The following values of elastic constant C44, Drude plasma energy, mean nearest-neighbour distance and elastic constant C11 were computed for 10 crystals of three elements. All calculations were performed with PBEsol in the unnamed plane-wave code.

```
crystal            C44 (GPa)  Drude plasma energy (eV)  mean nearest-neighbour distance (Å)  C11 (GPa)
TiNbMo2 (F-43m)        45.23                       7.7                                 2.74        327
CuAg2Ru (P3m1)         40.16                       6.0                                 2.65        278
In3NiAg (P3m1)         38.06                       5.3                                 2.69        123
Al3AuRu2 (P4/mmm)      90.30                       5.2                                 2.57        324
Ta2CuW (P4/mmm)        68.63                       5.0                                 2.73        323
Al2NiRu (P4/mmm)      116.47                       5.0                                 2.53        303
In2Ni3Au (P6/mmm)      39.64                       5.0                                 2.58        204
ZrTaN2 (P-6m2)        148.60                       4.5                                 2.21        563
SrMg2Si2 (P-3m1)       22.64                       4.2                                 2.80         52
Ti3CdN (Pm-3m)         84.12                       2.9                                 2.24        299
```

A tendency can be seen in the table: where the elastic constant C44 is higher, the mean nearest-neighbour distance is usually smaller. If Ta2CuW is compared with In2Ni3Au, the tendency is seen to be reversed. The elastic constant C44 of Ta2CuW (68.63 GPa) is higher than that of In2Ni3Au (39.64 GPa), whereas its mean nearest-neighbour distance (2.73 Å) is larger than that of In2Ni3Au (2.58 Å).